Calculations with MACE-MPA-0 in MACE 0.3.16 supplied the volume per atom, density and formation energy for the 8 crystals that contain titanium listed here. The column for mean atomic mass stands apart from the others, since it is obtained from the formula alone.

| crystal | volume per atom (Å³) | mean atomic mass (u) | density (g/cm³) | formation energy (eV/atom) |
|---|---|---|---|---|
| ZrHf2TiC2N2 (P4/mmm) | 11.685 | 69 | 9.74 | -1.4014 |
| ZrHfTi2O8 (P1) | 11.219 | 41 | 6.09 | -3.3928 |
| BaTiSnPbO6 (Pm) | 13.873 | 61 | 7.27 | -2.3871 |
| Ti3NbO8 (P2/m) | 11.130 | 30 | 4.53 | -3.0423 |
| Ti3Pt3Si2Ge (P-62m) | 15.373 | 95 | 10.29 | -0.8918 |
| TiTaGe (P-62m) | 16.104 | 100 | 10.36 | -0.4980 |
| TiMnCo2 (Heusler) | 12.603 | 55 | 7.27 | -0.2849 |
| Ti2GaCuO6 (P4/mmm) | 11.428 | 32 | 4.72 | -1.8735 |

Broadly speaking, mean atomic mass and density increase together in this table. The relation between these quantities is straightforward: density is the mean atomic mass over the volume per atom. For mass in u and volume in Å³, the conversion to g/cm³ requires a factor of 1.6605. Among these crystals, TiTaGe has the highest density, at 10.36 g/cm³, and Ti3NbO8 the lowest, at 4.53 g/cm³.